r2SCAN calculations in VASP supply the minimum direct gap, mean nearest-neighbour distance and electron affinity for the 16 films that contain oxygen of this table.

| crystal | crystal structure | film | minimum direct gap (eV) | mean nearest-neighbour distance (Å) | electron affinity (eV) |
|---|---|---|---|---|---|
| YAlO3(11-20) | R-3c | 7.9 Å | 4.628 | 1.9268 | 2.1 |
| LaOF(0001) | R-3m | 20.1 Å | 4.536 | 2.4577 | 1.3 |
| Mg5ZnO6(010) | Cmmm | 6.3 Å | 3.963 | 2.0909 | 1.7 |
| NbInO4(001) | P2/c | 5.1 Å | 3.310 | 1.9070 | 4.1 |
| ZnSi2SnO6(001) | C2/c | 10.2 Å | 3.198 | 1.6870 | 3.0 |
| ScOF(010) | P2_1/c | 10.2 Å | 3.092 | 2.0301 | 0.8 |
| ZrHfO4(010) | Pmmn | 5.3 Å | 3.009 | 2.0626 | 1.9 |
| Ga2O3(100) | C2/m | 17.9 Å | 2.877 | 1.8679 | 4.4 |
| ZrTiO4(001) | P2_1 | 15.3 Å | 2.866 | 1.9459 | 1.2 |
| SiO2(001) | C2/c | 10.3 Å | 2.589 | 1.5770 | 4.4 |
| GeSnO4(100) | P-42_1m | 6.9 Å | 2.356 | 1.8845 | 6.0 |
| CsO(010) | Immm | 12.7 Å | 1.629 | 2.2056 | 0.7 |
| SiGeO4(001) | P-42_1m | 16.7 Å | 1.621 | 1.7913 | 5.0 |
| K2O(110) | antifluorite | 9.0 Å | 1.448 | 2.6561 | 1.1 |
| In2O3(100) | C2/m | 17.4 Å | 1.280 | 2.0896 | 5.3 |
| TaVO5(001) | P2_1/m | 12.4 Å | 0.983 | 1.8064 | 5.4 |

In most cases, a crystal with a larger electron affinity has a smaller mean nearest-neighbour distance. One exception is In2O3(100). It has a larger electron affinity than ZnSi2SnO6(001), 5.3 eV against 3.0 eV, but a larger mean nearest-neighbour distance, 2.0896 Å against 1.6870 Å.